We calculated the band gaps of 11 crystals of three elements with PBE+D3(BJ), using GPAW. The results are listed below. The mean atomic mass was obtained from the formula and is not an output of the runs.

```
crystal   structure  band gap (eV)  mean atomic mass (u)
Sn5SeS9        P3m1          0.753                 64.07
SiSeS          Pban          1.818                 46.37
Al3As2P       I-4m2          1.434                 43.63
TiCdCl6          C2          1.867                 46.62
ZrPtSe4        C2/m          0.000                100.36
GePbCl6        P312          2.015                 61.57
NbPt2S6        C2/m          0.000                 75.05
ScGaS3         P3m1          1.267                 42.17
TaVSe4        P-6m2          0.000                 91.30
LuTlCu2     Heusler          0.000                126.61
As2Te2Se       C2/m          0.000                 96.80
```

The mean atomic mass and the band gap tend to move in opposite directions: a higher mean atomic mass usually comes with a smaller band gap. GePbCl6 and ScGaS3 run counter to this tendency. The mean atomic mass of GePbCl6 (61.57 u) exceeds that of ScGaS3 (42.17 u), whereas the band gap of GePbCl6 (2.015 eV) is larger than that of ScGaS3 (1.267 eV). Also compare TiCdCl6 with Al3As2P. Although the mean atomic mass of TiCdCl6 is higher (46.62 u versus 43.63 u), its band gap is larger (1.867 eV versus 1.434 eV).